None of the values below were measured. The maximum shift of a host atom, maximum gap near the Fermi level and defect formation energy of these 14 point defects in crystals that contain oxygen were calculated with LDA in SIESTA.

| crystal | crystal structure | defect | max. shift of a host atom (Å) | max. gap near the Fermi level (eV) | defect formation energy (eV) |
|---|---|---|---|---|---|
| Na4SnO3 | Cc | O vacancy (site 2 of 3), cell of 31 atoms | 0.2 | 1.235 | 4.739 |
| SrBi2O6 | P-31m | Bi interstitial, cell of 28 atoms | 2.0 | 0.517 | -1.547 |
| ZrO2 | Ccce | Zr vacancy, +2% biaxial strain in the (110) plane, cell of 23 atoms | 0.4 | 3.050 | 17.160 |
| SiO2 | P4_2/mnm | O vacancy, cell of 23 atoms | 0.1 | 3.737 | 7.149 |
| SnO2 | P4_2/mnm | Sn vacancy, cell of 23 atoms | 0.1 | 0.904 | 6.797 |
| Zn4SiGeO8 | I-4 | Zn interstitial, cell of 29 atoms | 2.3 | 1.415 | 2.462 |
| HfSnO4 | Cmmm | Sn vacancy, cell of 23 atoms | 0.6 | 2.498 | 12.309 |
| HfWO5 | C2/m | Hf interstitial, cell of 29 atoms | 0.8 | 2.058 | -3.766 |
| K2SnO3 | Pnma | K vacancy, cell of 23 atoms | 0.3 | 2.368 | 4.636 |
| SiSn3O8 | Cmmm | H interstitial, cell of 25 atoms | 0.4 | 1.273 | 0.241 |
| ScTaO4 | Pc | Ta vacancy, cell of 23 atoms | 1.1 | 2.555 | 14.996 |
| Ba3Zr2O7 | I4/mmm | O vacancy (site 1 of 3), cell of 23 atoms | 0.1 | 2.403 | 7.259 |
| Li3ClO | Pm-3m | O vacancy, cell of 39 atoms | 0.0 | 2.924 | 7.715 |
| MgZn2O3 | Cmc2_1 | O interstitial, cell of 25 atoms | 1.0 | 1.815 | 1.157 |

- Where the maximum gap near the Fermi level is larger, the defect formation energy is mostly higher too.
- The Hf interstitial in HfWO5 and the Sn vacancy in SnO2 go against this tendency. The Hf interstitial in HfWO5 has the larger maximum gap near the Fermi level (2.058 eV against 0.904 eV), yet its defect formation energy is lower than that of the Sn vacancy in SnO2: -3.766 eV compared with 6.797 eV.
- The O vacancy in SiO2 tops the list for maximum gap near the Fermi level with 3.737 eV, while the Bi interstitial in SrBi2O6 comes last with 0.517 eV.